Calculations with PBEsol in VASP 6.6.1 give the density and volume per atom of the 12 crystals of space group P4/mmm listed here. The mean atomic mass follows from the formula alone and does not come from the calculations.

```
crystal     density (g/cm³)  mean atomic mass (u)  volume per atom (Å³)
SrCaPb2O6             7.079                  63.8                  15.0
Ba2NbPbO6             7.280                  67.1                  15.3
Zr2Ta2PC2N            9.915                  76.7                  12.8
CrSeO6                4.040                  28.4                  11.7
Mg2SeS                3.524                  39.9                  18.8
HfWCN                14.899                  97.1                  10.8
AlBiN2                8.263                  66.0                  13.3
Tl4NiPtH4            11.310                 107.5                  15.8
CaMgSe2               4.010                  55.6                  23.0
Ta2Cu                13.490                 141.8                  17.5
Na2Li4HgPb            4.877                  60.2                  20.5
Cu2AgRu              10.528                  84.0                  13.3
```

- Of the crystals in the table, HfWCN has the highest density at 14.899 g/cm³, and Mg2SeS has the lowest, at 3.524 g/cm³.
- The mean atomic mass generally follows the density. A higher density usually comes with a higher mean atomic mass, though not in every case.
- One counterexample is CrSeO6, whose density of 4.040 g/cm³ is higher than that of Mg2SeS (3.524 g/cm³), although its mean atomic mass, 28.4 u, is lower than the 39.9 u of Mg2SeS.
- The lower density of Mg2SeS comes from the room its atoms occupy. Its volume per atom is 18.8 Å³, compared with 11.7 Å³ for CrSeO6, and this more than offsets the heavier atoms, because density is mean atomic mass over volume per atom.
- Taking the 3 crystals that contain selenium as a group, their mean density is 3.858 g/cm³. The remaining crystals average 9.738 g/cm³.